Calculated Young's modulus and volume per atom of crystals that contain tellurium

The table lists the Young's modulus and volume per atom of 14 crystals that contain tellurium, calculated with r2SCAN+D3(BJ) in VASP 6.6.1. The mean atomic mass is given by the composition and needs no calculation.

```
crystal            Young's modulus (GPa)  mean atomic mass (u)  volume per atom (Å³)
TeO2 (rutile)                     134.14                    53                14.301
SiTeS (Ima2)                       16.49                    63                30.393
Si2Te3S (P1)                       15.95                    79                33.019
MoTeS (P6_3mc)                     94.17                    85                21.141
Ga2TeSe (P6_3mc)                   47.42                    87                27.404
PdTeSe (P3m1)                      55.05                   104                21.846
AlGaIn2Te4 (P3m1)                  35.77                   105                33.315
In2TeSe (R3m)                      35.00                   109                32.629
GaInGe2Te6 (P312)                  38.43                   110                30.923
PdTe2 (CdI2 type)                  75.10                   121                24.328
Sb2Te3 (R-3m)                      48.66                   125                32.679
SiGeBi2Te6 (P31m)                  32.06                   128                33.872
Bi2Te2O (C2/m)                     38.85                   138                27.664
HfTe2 (CdI2 type)                  48.90                   145                30.704
```

- Crystals with a higher Young's modulus tend to have a smaller volume per atom.
- Sb2Te3 and SiTeS are one exception to this tendency: Sb2Te3 has the higher Young's modulus (48.66 GPa against 16.49 GPa), yet its volume per atom is larger (32.679 Å³ against 30.393 Å³).
- Another exception concerns SiGeBi2Te6 and Si2Te3S. The Young's modulus of SiGeBi2Te6 is higher (32.06 GPa against 15.95 GPa), but its volume per atom is larger (33.872 Å³ against 33.019 Å³ for Si2Te3S).
- Crystals that contain silicon, 3 in number, have a mean Young's modulus of 21.50 GPa, while the rest average 59.23 GPa.
- TeO2 has the highest Young's modulus in the set, 134.14 GPa, while Si2Te3S has the lowest Young's modulus, 15.95 GPa.